Using r2SCAN in the unnamed code, we calculated the outward shift of the neighbours, maximum shift of a host atom and gap between filled and empty levels of 11 point defects in crystals that contain oxygen, and the results are listed below.

| crystal | crystal structure | defect | mean outward shift of neighbours (Å) | max. shift of a host atom (Å) | gap between filled and empty levels (eV) |
|---|---|---|---|---|---|
| Ba2AlSbO6 | P4/mmm | O vacancy (next to 2 Sb), cell of 29 atoms | -0.07 | 0.07 | 0.47 |
| YAlO3 | R32 | O vacancy (next to 2 Al and 2 Y), cell of 39 atoms | -0.06 | 0.15 | 1.54 |
| Li6BrClO2 | P4/mmm | Br vacancy, cell of 39 atoms | -0.04 | 0.05 | 0.74 |
| NiWO4 | P2/c | W-on-Ni antisite, cell of 24 atoms | -0.02 | 0.07 | 0.00 |
| SiGeO4 | Cmmm | Ge-on-Si antisite, cell of 48 atoms | 0.07 | 0.08 | 3.99 |
| Mg6NiO8 | Fm-3m | O vacancy (5-fold site), cell of 59 atoms | 0.07 | 0.23 | 0.31 |
| Hf3Ti3N4O6 | Amm2 | Hf-on-Ti antisite (next to 2 N and 4 O), cell of 48 atoms | 0.07 | 0.12 | 2.31 |
| LaYO3 | R32 | La-on-Y antisite, cell of 40 atoms | 0.10 | 0.16 | 4.41 |
| Al2Ga2SnO8 | C2/m | Ga vacancy, cell of 38 atoms | 0.17 | 0.31 | 0.09 |
| Cu3AgO2 | R-3m | Ag-on-Cu antisite, cell of 24 atoms | 0.24 | 0.24 | 0.91 |
| Na7Al3O8 | P-1 | Al vacancy (site 3 of 3), cell of 35 atoms | 0.32 | 0.80 | 0.22 |

In most cases, the crystals with a larger maximum shift of a host atom also show a larger outward shift of the neighbours. Exceptions exist. Take the O vacancy in YAlO3: its maximum shift of a host atom, 0.15 Å, is larger than that of the W-on-Ni antisite in NiWO4, 0.07 Å. Yet its outward shift of the neighbours, -0.06 Å, is smaller than that of the W-on-Ni antisite in NiWO4, -0.02 Å. The table spans outward shift of the neighbours values from -0.07 Å for the O vacancy in Ba2AlSbO6 up to 0.32 Å for the Al vacancy in Na7Al3O8.